# Table of density of states near the Fermi level and work function for films with (11-20) faces that contain carbon

This entry collects density of states near the Fermi level and work function for 10 films with (11-20) faces that contain carbon. The values come from r2SCAN calculations carried out in VASP. All structures used here had previously been relaxed with PBEsol.

```
crystal	crystal structure	film	DOS within 0.2 eV of the Fermi level (states/eV per atom)	work function (eV)
Si4GeC(11-20)	P3m1	5.5 Å	0.283	5.0
Zr2Ti2CN3(11-20)	R3m	7.8 Å	0.395	2.8
ZrTiC2(11-20)	R-3m	8.0 Å	0.368	3.7
TaNbC2(11-20)	P-6m2	9.1 Å	0.487	3.9
Ge3C(11-20)	P3m1	5.4 Å	0.542	5.0
Ge7C(11-20)	P3m1	5.7 Å	0.187	4.8
NbC(11-20)	P6_3/mmc	7.8 Å	0.381	3.7
Hf3Ta2W5C5(11-20)	–	8 Å, Ta at the surface	0.507	3.8
Zr2CS(11-20)	P6_3/mmc	6.8 Å	0.502	3.2
TaSiC2(11-20)	R3m	9.6 Å	0.207	4.0
```

Within this set, the density of states near the Fermi level and the work function vary largely independently of each other.